Calculated formation energy and band gap of crystals of 5 elements

18 crystals of 5 elements are listed below with their formation energy and band gap. All values were calculated with r2SCAN in GPAW 26.7.0.

| crystal | structure | formation energy (eV/atom) | band gap (eV) |
|---|---|---|---|
| HfTa2NbV2C4 | Pm | −0.659 | 0.0 |
| CsRb2KZr2F12 | P3m1 | −3.681 | 7.6 |
| HfSi2Ge4SnO16 | Cm | −2.228 | 2.9 |
| Y2Sc4Al3InN10 | C2/m | −1.544 | 1.4 |
| CsRbAl2As2O7 | Imm2 | −2.281 | 4.1 |
| SrCaHfTiO6 | F-43m | −3.462 | 3.0 |
| NaLiTaNbSe6 | Amm2 | −0.852 | 1.0 |
| Ni2PdPtSi2Ge2 | Pm | −0.426 | 0.0 |
| Li2MgSnSe3S | Pc | −1.140 | 2.5 |
| Sc2Al3InCd3O12 | Cm | −2.574 | 2.3 |
| TaNbWMoAs8 | Cm | −0.381 | 0.0 |
| Zr3Si4SnS2O14 | Pm | −2.720 | 2.3 |
| Al3GaIn2Sb2As4 | C2 | −0.394 | 0.7 |
| ZnCdSnPbAs4 | I-4 | −0.167 | 0.0 |
| ZnAlInTe2S2 | C2 | −0.757 | 1.4 |
| CsRbPdBr5F | Imm2 | −1.435 | 0.8 |
| Mg2BeCd2HgTe6 | Pm | −0.621 | 1.6 |
| Ta2NbVC2N2 | P3m1 | −0.781 | 0.0 |

Range of the formation energy: from −3.681 eV/atom for CsRb2KZr2F12 to −0.167 eV/atom for ZnCdSnPbAs4. Where the formation energy is higher, the band gap is usually smaller. Compare Mg2BeCd2HgTe6 and CsRbPdBr5F: formation energy −0.621 eV/atom against −1.435 eV/atom, band gap 1.6 eV against 0.8 eV. Despite the higher formation energy, Mg2BeCd2HgTe6 has the larger band gap. Al3GaIn2Sb2As4 and HfTa2NbV2C4 also go against the tendency. The formation energy of Al3GaIn2Sb2As4 is higher (−0.394 eV/atom vs. −0.659 eV/atom), but its band gap (0.7 eV) is larger than that of HfTa2NbV2C4 (0.0 eV). Averaged over the 5 crystals that contain oxygen, the formation energy is −2.653 eV/atom. Averaged over the others, it is −0.988 eV/atom.